The density of states near the Fermi level, formation energy and volume per atom of crystals that contain cobalt

We look at 8 crystals that contain cobalt in this table. The columns hold the density of states near the Fermi level, formation energy and volume per atom. Every value was calculated with the unnamed plane-wave code using PBE.

| crystal | structure | DOS within 0.2 eV of the Fermi level (states/eV per atom) | formation energy (eV/atom) | volume per atom (Å³) |
|---|---|---|---|---|
| CoNi2Si6 | I4/mmm | 0.16 | -0.424 | 13.111 |
| Al5CoNi4 | P4/m | 0.50 | -0.637 | 12.019 |
| Mn2CoSi | F-43m | 0.75 | -0.373 | 11.085 |
| CoPt | R-3m | 1.09 | -0.030 | 13.646 |
| Cr3Co3Ge2 | P-6m2 | 1.16 | 0.007 | 11.665 |
| Fe3Co2Ni | P-3m1 | 1.24 | -0.005 | 11.540 |
| Co3Ni2Pd2 | I4mm | 1.30 | 0.038 | 12.265 |
| TiCo2Bi | Heusler | 1.32 | 0.070 | 15.121 |

Which crystal has the highest density of states near the Fermi level? It is TiCo2Bi, at 1.32 states/eV per atom. The lowest belongs to CoNi2Si6, at 0.16 states/eV per atom. There is a trend here. As the formation energy goes up, the density of states near the Fermi level tends to go up too. Expect some exceptions. Here is a case that breaks the rule. CoNi2Si6 has a formation energy of -0.424 eV/atom, Al5CoNi4 one of -0.637 eV/atom. So the formation energy is higher for CoNi2Si6. Its density of states near the Fermi level is 0.16 states/eV per atom, though, and that is lower than 0.50 states/eV per atom for Al5CoNi4.